Table: effective hole masses for crystals that contain indium

Using PBE in VASP, we obtain the effective hole masses of 6 crystals that contain indium. The table below lists the results. The mean atomic mass is listed for reference. It was not computed. It is fixed by the formula.

| crystal | structure | mean atomic mass (u) | hole mass (mₑ) |
|---|---|---|---|
| InFeO3 | R-3 | 43.7 | 1.878 |
| InB2N3 | Cm | 29.7 | 1.186 |
| AlInAg2O4 | P-6m2 | 52.7 | 1.101 |
| YSc2InN4 | Pmm2 | 43.7 | 0.373 |
| Al2In3BP6 | Cm | 49.6 | 0.295 |
| Ga3InP4 | Cm | 56.0 | 0.214 |

Now compare mean atomic mass and effective hole mass. Crystals with a higher mean atomic mass mostly have a smaller effective hole mass. This is a tendency, not a strict rule. Not every pair follows the trend. For InFeO3 the mean atomic mass is 43.7 u and the effective hole mass is 1.878 mₑ. For InB2N3 they are 29.7 u and 1.186 mₑ. So InFeO3 has the higher mean atomic mass, but its effective hole mass is larger. For InFeO3 the effective hole mass is 1.878 mₑ. No crystal in the table goes above that. For Ga3InP4 it is 0.214 mₑ, and none goes below.